### Table of calculated net spin moment per atom and density of states near the Fermi level: films with (11-20) faces

Below are 12 films with (11-20) faces, each with its net spin moment per atom and density of states near the Fermi level as calculated with PBE in GPAW.

```
crystal          crystal structure                     film  net moment per atom (μB)  DOS within 0.2 eV of the Fermi level (states/eV per atom)
CoRh(11-20)                WC type                    6.6 Å                     1.391                                                       1.31
MnNiAs2(11-20)                   –   7 Å, Mn at the surface                     0.582                                                       0.72
Fe2TeSe(11-20)               P-6m2                    6.0 Å                     1.113                                                       0.86
TaFeN2(11-20)                P-6m2                    5.9 Å                     0.516                                                       0.70
MnCrTe2(11-20)                 R3m                    8.9 Å                     2.023                                                       0.63
Co2Rh(11-20)             CdI2 type                    3.9 Å                     1.523                                                       1.52
FeCo(11-20)                   R-3m                    5.1 Å                     2.252                                                       1.18
Zr3Hf2Fe(11-20)                  –  10 Å, Fe at the surface                     0.020                                                       1.11
CoNiCu(11-20)                 P3m1                    5.0 Å                     0.840                                                       1.15
Cr2SbAs(11-20)               P-6m2                    3.8 Å                     1.490                                                       0.46
FeCoNi(11-20)                 P3m1                    8.0 Å                     1.707                                                       0.93
MnNiGe(11-20)             P6_3/mmc                    6.1 Å                     1.086                                                       0.84
```

FeCo(11-20) has the largest net spin moment per atom in the table, at 2.252 μB, and Zr3Hf2Fe(11-20) the smallest, at 0.020 μB. We find no clear link between the net spin moment per atom and the density of states near the Fermi level in this set.